The table lists energy of the first bright exciton and exciton binding energy for 6 crystals of three elements. All values were calculated with HSE06+BSE in VASP 6.6.1. These calculations start from structures relaxed with r2SCAN+D3(BJ).

| crystal | structure | first bright exciton (eV) | binding energy of the lowest direct exciton (eV) |
|---|---|---|---|
| AlH2N | P3m1 | 5.4 | 0.99 |
| ZnH6C2 | P2_1/c | 4.5 | 1.29 |
| AgC2N3 | Cmcm | 3.7 | 0.68 |
| ZrMo2O8 | C2/m | 3.6 | 0.89 |
| CuC2N3 | Cmcm | 3.1 | 0.51 |
| FeC5O5 | C2/c | 2.4 | 2.80 |

AlH2N has the highest energy of the first bright exciton, at 5.4 eV. FeC5O5 has the lowest, at 2.4 eV. Sorting by exciton binding energy gives no clear order in energy of the first bright exciton. The two look unrelated in this set.